**Progress table: mean nearest-neighbour distance and surface energy of films that contain aluminium**

The table below lists the mean nearest-neighbour distance and surface energy I have calculated so far for 9 films that contain aluminium, using EAM in LAMMPS.

```
crystal         crystal structure    film  mean nearest-neighbour distance (Å)  surface energy (J/m²)
Al5Ni(100)                   Cmmm   5.9 Å                               2.6159                  1.138
Al4Ag3(100)                  C2/m  17.2 Å                               2.8265                  1.061
AlCoAgPt(110)               F-43m   4.3 Å                               2.5994                  1.233
Al6Ag(100)                   C2/m  13.0 Å                               2.7860                  1.097
Al2Cu(101)                 I4/mcm   5.7 Å                               2.5079                  1.225
AlNiCu2(11-20)               P3m1   8.0 Å                               2.5174                  1.556
TiAl(11-20)               WC type   7.2 Å                               2.7558                  1.257
Al2CuAg(11-20)              P-6m2   4.3 Å                               2.6361                  1.324
ZrAl3(100)                 I4/mmm   7.9 Å                               2.8809                  1.028
```

I see a general tendency for a larger mean nearest-neighbour distance to go with a lower surface energy. The trend fails for Al2CuAg(11-20) and Al2Cu(101). Al2CuAg(11-20) leads in mean nearest-neighbour distance, 2.6361 Å to 2.5079 Å, and yet its surface energy of 1.324 J/m² is higher than the 1.225 J/m² of Al2Cu(101). The 3 crystals that contain copper have a mean surface energy of 1.368 J/m², while the others average 1.136 J/m².